Results for crystals of space group P-1: density, band gap and mean nearest-neighbour distance

The table below lists the density, band gap and mean nearest-neighbour distance of 11 crystals of space group P-1, all calculated with PBE in the unnamed code. The band gaps from PBE typically fall short of the measured ones.

```
crystal        density (g/cm³)  band gap (eV)  mean nearest-neighbour distance (Å)
Al4Co                      3.8          0.000                                2.516
LaMnCuIr2As12              8.0          0.000                                2.480
Y4Ti3NiO12                 5.4          0.000                                2.048
HfWO4                     10.5          0.000                                2.058
LaMnFeIr2As12              8.3          0.382                                2.435
Li2BiAsCl12                2.9          0.450                                2.440
SiGe2SnO8                  5.8          1.487                                1.860
Ba2NaCu2AgO4               5.2          1.540                                2.059
In2PO5                     5.4          2.012                                1.786
Sc2Al4GaInO12              4.4          2.158                                1.844
CaGe2O5                    4.6          2.428                                1.861
```

HfWO4 and Ba2NaCu2AgO4 have nearly the same mean nearest-neighbour distance (2.058 Å and 2.059 Å), but clearly different band gaps (0.000 eV and 1.540 eV). There is a rough trend that the band gap is smaller where the mean nearest-neighbour distance is larger. The trend breaks for Li2BiAsCl12 and Y4Ti3NiO12. Li2BiAsCl12 has a mean nearest-neighbour distance of 2.440 Å and Y4Ti3NiO12 one of 2.048 Å, yet the band gap is 0.450 eV for Li2BiAsCl12 and 0.000 eV for Y4Ti3NiO12, so larger for Li2BiAsCl12.